For 10 crystals that contain boron I calculated the Debye temperature, elastic constant C44, Poisson's ratio and minimum direct gap with PBE, running the calculations in the unnamed plane-wave code. The results are in the table that follows.

| crystal | structure | elastic Debye temperature (K) | C44 (GPa) | Poisson's ratio | minimum direct gap (eV) |
|---|---|---|---|---|---|
| BPO4 | I-4 | 700 | 63.8 | 0.11 | 7.4 |
| AlBO3 | R-3c | 1016 | 103.8 | 0.23 | 6.0 |
| ScBO3 | R-3c | 740 | 73.0 | 0.29 | 4.2 |
| GaBO3 | R-3c | 725 | 77.0 | 0.27 | 3.8 |
| LaGaB2O6 | R3 | 409 | 19.5 | 0.34 | 3.7 |
| B6Sb | R-3m | 848 | 131.5 | 0.17 | 2.3 |
| AlBP2 | P3m1 | 686 | 56.5 | 0.22 | 1.2 |
| GaBP2 | P3m1 | 601 | 65.5 | 0.20 | 1.0 |
| InBSbP | R3m | 343 | 36.0 | 0.23 | 0.5 |
| AlGaBAs3 | P3m1 | 396 | 43.8 | 0.23 | 0.2 |

The elastic constant C44 ranges from 19.5 GPa for LaGaB2O6 to 131.5 GPa for B6Sb. Crystals with a higher elastic constant C44 mostly have a higher Debye temperature as well. The tendency does not hold for GaBO3 and ScBO3. The elastic constant C44 of GaBO3 is 77.0 GPa and that of ScBO3 is 73.0 GPa, but the Debye temperature of GaBO3, 725 K, is lower than the 740 K of ScBO3.